Computed density of states near the Fermi level and maximum atomic spin moment across point defects in crystals that contain nickel

For this screening we calculated the density of states near the Fermi level and maximum atomic spin moment of 13 point defects in crystals that contain nickel using r2SCAN as implemented in VASP, and the results are collected in the table. All calculations start from structures relaxed earlier with PBEsol.

```
crystal,crystal structure,defect,DOS within 0.4 eV of the Fermi level (states/eV per atom),max. spin moment of an atom (μB)
MnNiP,P-62m,16.7% Cu,0.58,2.98
Ni7Ag,Fm-3m,14.3% Co,1.06,2.04
NiAuO2,P-4m2,25% Cl,0.43,1.14
NiO,rock salt,25% Li,0.21,1.49
FeNi3,Cu3Au type,"Bi-doped, cell of 32 atoms",0.73,3.16
Ni,fcc,"Mg-doped, cell of 27 atoms",1.15,0.71
NiAg2O2,R-3m,12.5% N,0.29,1.14
Co2NiS4,spinel,"Cr-doped, cell of 28 atoms",0.48,2.70
CoNiPt,P3m1,"Co-on-Pt antisite, cell of 27 atoms",0.98,2.01
Fe3Co2Ni,P4/mmm,"Co-on-Ni antisite, cell of 24 atoms",0.69,2.99
MnCoNi6,P4/mmm,"N interstitial, cell of 33 atoms",0.81,3.59
YNi5,P6/mmm,"Hf-doped, cell of 36 atoms",0.88,0.44
Nd2NiO4,I4/mmm,12.5% N,0.52,2.52
```

There is no clear link between the maximum atomic spin moment and the density of states near the Fermi level in these results.